**Calculated volume per atom, formation energy and density for crystals that contain zinc**

The table below lists the volume per atom, formation energy and density of 10 crystals that contain zinc, calculated with PBEsol in the unnamed code. No calculation was needed for the mean atomic mass, which followed from the formula.

| crystal | mean atomic mass (u) | volume per atom (Å³) | formation energy (eV/atom) | density (g/cm³) |
|---|---|---|---|---|
| ZnMoN2 (P-6m2) | 47.34 | 9.84 | -0.0968 | 7.99 |
| Zn2Ni2AsP (P4mm) | 59.01 | 13.06 | -0.1364 | 7.50 |
| Zn3CdO4 (Amm2) | 46.57 | 13.34 | -1.3023 | 5.80 |
| TiZn (CsCl type) | 56.62 | 14.89 | -0.2140 | 6.31 |
| SrZn3Cu2 (P6/mmm) | 68.48 | 16.80 | -0.1645 | 6.77 |
| MgZn3Se2S2 (P3m1) | 55.31 | 21.60 | -0.8845 | 4.25 |
| Mg3ZnSe2S2 (C2) | 45.04 | 23.37 | -1.1624 | 3.20 |
| SrZn2AsP (P4mm) | 64.86 | 23.37 | -0.5576 | 4.61 |
| Zn5CdTe5O (P3m1) | 91.11 | 26.14 | -0.3846 | 5.79 |
| MgZn3Te4 (P3m1) | 91.36 | 29.19 | -0.4907 | 5.20 |

The volume per atom was largest for MgZn3Te4 (29.19 Å³) and smallest for ZnMoN2 (9.84 Å³). A higher density mostly went together with a smaller volume per atom. Zn5CdTe5O and MgZn3Se2S2 went against this trend. Zn5CdTe5O had the higher density of the two (5.79 g/cm³ against 4.25 g/cm³), yet its volume per atom was larger: 26.14 Å³ against 21.60 Å³. Mean atomic masses were 91.11 u for Zn5CdTe5O and 55.31 u for MgZn3Se2S2. Because density is mean atomic mass divided by volume per atom, these heavier atoms made Zn5CdTe5O the denser crystal despite its larger volume per atom. Zn3CdO4 and Zn5CdTe5O had nearly the same density (5.80 g/cm³ and 5.79 g/cm³) but clearly different volume per atom: 13.34 Å³ against 26.14 Å³. The mean volume per atom was 24.72 Å³ among the 3 crystals that contain magnesium and 16.78 Å³ among the rest.